# Point defects in crystals that contain bromine: calculated maximum atomic spin moment and maximum gap near the Fermi level

For 8 point defects in crystals that contain bromine I calculated the maximum atomic spin moment and maximum gap near the Fermi level with PBEsol in Quantum ESPRESSO. The results are in the table that follows.

```
crystal,crystal structure,defect,max. spin moment of an atom (μB),max. gap near the Fermi level (eV)
Cs2BrCl,P4/mmm,"Br vacancy, +1.2% biaxial strain in the (001) plane, cell of 31 atoms",0.02,3.79
La2Br3Cl3,Pm,8.33% Se,0.56,2.53
K2BrCl,P4/mmm,"Br vacancy, cell of 31 atoms",0.02,3.57
Na4BrCl3,Pm-3m,"Te-doped, cell of 32 atoms",0.47,3.08
Ba2CuBrO2,R-3m,"Ba vacancy, cell of 23 atoms",0.27,2.51
Sr2H2BrCl,P4mm,"Se-doped, cell of 24 atoms",0.40,2.57
LiBrO4,–,"S-doped, sheet, cell of 24 atoms",0.17,3.14
RbBr,rock salt,"Br vacancy, cell of 31 atoms",0.02,3.62
```

Sorting the table by maximum gap near the Fermi level puts most crystals in roughly the reverse order by maximum atomic spin moment, so a larger maximum gap near the Fermi level usually means a smaller maximum atomic spin moment. Not every crystal fits. Compared with the Ba vacancy in Ba2CuBrO2, Te-doped Na4BrCl3 has a larger maximum gap near the Fermi level (3.08 eV versus 2.51 eV) but a larger maximum atomic spin moment (0.47 μB versus 0.27 μB). The maximum gap near the Fermi level of La2Br3Cl3 with 8.33% Se, 2.53 eV, is close to that of the Ba vacancy in Ba2CuBrO2, 2.51 eV. Their maximum atomic spin moments are not close: 0.56 μB for La2Br3Cl3 with 8.33% Se and 0.27 μB for the Ba vacancy in Ba2CuBrO2. The maximum gap near the Fermi level ranges from 2.51 eV for the Ba vacancy in Ba2CuBrO2 to 3.79 eV for the Br vacancy in Cs2BrCl.